### Band gap and formation energy of crystals of space group Cm

The band gap and formation energy shown for these 9 crystals of space group Cm come from r2SCAN+D3(BJ) calculations run in GPAW. No calculation is needed for the mean atomic mass, which the formula fixes.

```
crystal     band gap (eV)  mean atomic mass (u)  formation energy (eV/atom)
NbW3Se4S4             0.0                  90.7                      -0.896
Al6Se5S               1.6                  49.1                      -0.853
Ga8Se5S3              1.7                  65.6                      -0.737
Ga6Se5S               1.6                  70.4                      -0.709
In6Se5S               0.9                  93.0                      -0.684
Ga2Se3S2              1.3                  62.9                      -0.457
Bi3SbS6               1.1                  94.1                      -0.410
Bi3SbTe4S2            0.5                 132.3                      -0.286
BiSb3Te3S3            0.3                 105.3                      -0.280
```

In most cases, a crystal with a higher formation energy also has a higher mean atomic mass. Ga2Se3S2 has a higher formation energy than NbW3Se4S4 (-0.457 eV/atom against -0.896 eV/atom). Its mean atomic mass, at 62.9 u, is nevertheless lower than the 90.7 u of NbW3Se4S4. At -0.280 eV/atom, the formation energy of BiSb3Te3S3 is the highest in the table. That of NbW3Se4S4, at -0.896 eV/atom, is the lowest. Some of these crystals exist only on paper, and calculations of this kind do not show which of them can be made.